The table lists the Fermi velocity and mean nearest-neighbour distance of 13 crystals that contain aluminium, calculated with PBE in CP2K.

```
crystal                mean Fermi velocity (×10⁵ m/s)  mean nearest-neighbour distance (Å)
TaAl2 (fluorite)                                3.598                                2.713
NbAl (R-3m)                                     4.842                                2.898
AlBAsN (Pmm2)                                   7.971                                1.830
AlCu2Ag (F-43m)                                12.437                                2.647
AlAs (NiAs type)                                6.899                                2.654
AlCuAg (Pmmm)                                   9.165                                2.622
Al2Cu (antifluorite)                           11.340                                2.508
AlGaNiPd (P4mm)                                 7.587                                2.559
AlInPd (half-Heusler)                          11.157                                2.703
Al3Cu (C2/m)                                   10.975                                2.700
AlIn (R-3m)                                    13.375                                3.094
Al2W (antifluorite)                             3.780                                2.645
ZrHfAlNi (F-43m)                                2.012                                2.841
```

The largest mean nearest-neighbour distance belongs to AlIn (3.094 Å), the smallest to AlBAsN (1.830 Å). Across these crystals, knowing the Fermi velocity tells little about the mean nearest-neighbour distance.